# Bulk modulus, volume per atom and Young's modulus in a set of crystals that contain carbon

This table gathers calculated bulk modulus, volume per atom and Young's modulus for 14 crystals that contain carbon. The calculations were done in UPET with PET-OMAD-S.

| crystal | structure | bulk modulus (GPa) | volume per atom (Å³) | Young's modulus (GPa) |
|---|---|---|---|---|
| ZrMo3C2N2 | P-3m1 | 296.59 | 10.671 | 408.88 |
| Nb2VCN2 | P3m1 | 289.52 | 10.030 | 291.20 |
| Hf6CN5 | C2/m | 261.73 | 11.508 | 408.51 |
| Hf2Nb2CN3 | P4mm | 256.27 | 11.141 | 393.88 |
| Ta2Nb4C3 | P-3m1 | 202.03 | 13.750 | 205.13 |
| Si3GeC2 | P3m1 | 141.19 | 12.977 | 138.14 |
| Si5SnC2 | Cm | 111.65 | 16.156 | 154.24 |
| Sc3C2I | P-3m1 | 96.70 | 16.404 | 175.95 |
| Y6GaPbBC | P4mm | 71.02 | 23.421 | 132.61 |
| Ge2PbC | P-6m2 | 67.76 | 20.636 | 95.11 |
| SiSn8C | Imm2 | 53.17 | 28.643 | 45.21 |
| Ge2Pb3C | I-4m2 | 48.22 | 26.781 | 48.87 |
| Ca2LaPC | P4mm | 46.79 | 24.503 | 52.48 |
| KTeCN | Pbcm | 12.32 | 25.178 | 16.51 |

As a rule of thumb for this table, the bulk modulus is lower in crystals whose volume per atom is larger. SiSn8C and Ca2LaPC go against this. Although SiSn8C has the larger volume per atom of the two, 28.643 Å³ against 24.503 Å³, its bulk modulus is higher, 53.17 GPa against 46.79 GPa. Averaged over the 3 crystals that contain niobium, the volume per atom is 11.640 Å³. For the rest it is 19.716 Å³. The volume per atom spans from 10.030 Å³ for Nb2VCN2 to 28.643 Å³ for SiSn8C.